10 point defects in crystals that contain silicon, distance to the site's neighbours, maximum gap near the Fermi level and change in volume per atom. All values calculated with PBEsol in the unnamed plane-wave code.

| crystal | crystal structure | defect | mean distance to neighbours (Å) | max. gap near the Fermi level (eV) | change in volume (%) |
|---|---|---|---|---|---|
| SiO2 | P4_12_12 | P-doped, cell of 48 atoms | 1.55 | 5.35 | -0.5 |
| Si3N4 | I-43d | 16.7% Al | 1.84 | 3.91 | 3.1 |
| TiSi3O8 | P2/m | Yb-doped, cell of 48 atoms | 2.10 | 1.66 | 2.3 |
| SiGeO4 | C2 | Cl-doped, cell of 36 atoms | 2.21 | 3.91 | 4.3 |
| Ca3SiO5 | R3m | As-doped, cell of 27 atoms | 2.22 | 2.72 | 7.3 |
| ZrSiO4 | I4_1/amd | Lu-doped, cell of 48 atoms | 2.27 | 4.64 | 1.0 |
| CdSiP2 | I-42d | Mo-doped, cell of 40 atoms | 2.33 | 0.54 | -0.9 |
| Si12Ge3Sn | Cm | Al-doped, cell of 48 atoms | 2.43 | 0.21 | 0.5 |
| Si5Ge6Sn | C2 | Ga-doped, cell of 48 atoms | 2.43 | 0.34 | -0.9 |
| SiGe | Cm | 4% Bi | 2.68 | 0.26 | 1.2 |

The maximum gap near the Fermi level of P-doped SiO2, 5.35 eV, is the largest in the table. That of Al-doped Si12Ge3Sn, 0.21 eV, is the smallest. The table shows a tendency toward a smaller distance to the site's neighbours in crystals with a larger maximum gap near the Fermi level. Lu-doped ZrSiO4 and Yb-doped TiSi3O8 depart from this. The maximum gap near the Fermi level of Lu-doped ZrSiO4 is larger (4.64 eV against 1.66 eV), but its distance to the site's neighbours is larger (2.27 Å against 2.10 Å).